Computed mean nearest-neighbour distance, formation energy and density of selected crystals of space group R3

This table collects calculated mean nearest-neighbour distance, formation energy and density for 8 crystals of space group R3, obtained with PBE in GPAW.

\begin{tabular}{lrrr}
\hline
crystal & mean nearest-neighbour distance (Å) & formation energy (eV/atom) & density (g/cm³) \\
\hline
Sc2AlInO6 & 2.0001 & -2.83 & 4.78 \\
Zn2GePbO6 & 1.9823 & -1.25 & 7.41 \\
CoNi2TeO6 & 2.0069 & -0.80 & 6.19 \\
Co4Si3Ge & 2.3382 & -0.47 & 7.20 \\
Fe8Si6GeSn & 2.3371 & -0.28 & 6.91 \\
Si7C & 2.0968 & 0.27 & 2.70 \\
Si5Sn3 & 2.4874 & 0.29 & 4.50 \\
Ru4SiPb3 & 2.5328 & 0.32 & 12.18 \\
\hline
\end{tabular}

Crystals with a higher formation energy mostly have a larger mean nearest-neighbour distance as well. Si7C goes against this tendency: its formation energy is higher than that of Co4Si3Ge (0.27 eV/atom against -0.47 eV/atom), yet its mean nearest-neighbour distance is smaller (2.0968 Å against 2.3382 Å).

Grouping the crystals shows that the 3 which contain oxygen reach a mean formation energy of -1.63 eV/atom, against 0.03 eV/atom for the others. Ru4SiPb3 has the highest formation energy in the table, 0.32 eV/atom, and Sc2AlInO6 has the lowest, -2.83 eV/atom.